**The formation energy and lattice parameter b of crystals of space group Immm that contain sulfur**

The table below lists the formation energy and lattice parameter b of 7 crystals of space group Immm that contain sulfur, all calculated with PET-MAD-S 1.6 in UPET.

| crystal | formation energy (eV/atom) | b (Å) |
|---|---|---|
| Zn3Se2S | −0.5928 | 5.24 |
| Cd5SeS4 | −0.7298 | 5.50 |
| Hg2SnS3 | −0.2265 | 5.52 |
| Ge5Se4S | −0.1414 | 5.60 |
| Cd7Se5S2 | −0.6802 | 5.62 |
| Sn5Se4S | −0.4162 | 5.99 |
| CdPb2S3 | −0.7016 | 5.90 |

Next, look at formation energy against lattice parameter b. Here the values do not follow any clear pattern. A quick scan shows that the lattice parameter b ranges from 5.24 Å for Zn3Se2S up to 5.99 Å for Sn5Se4S.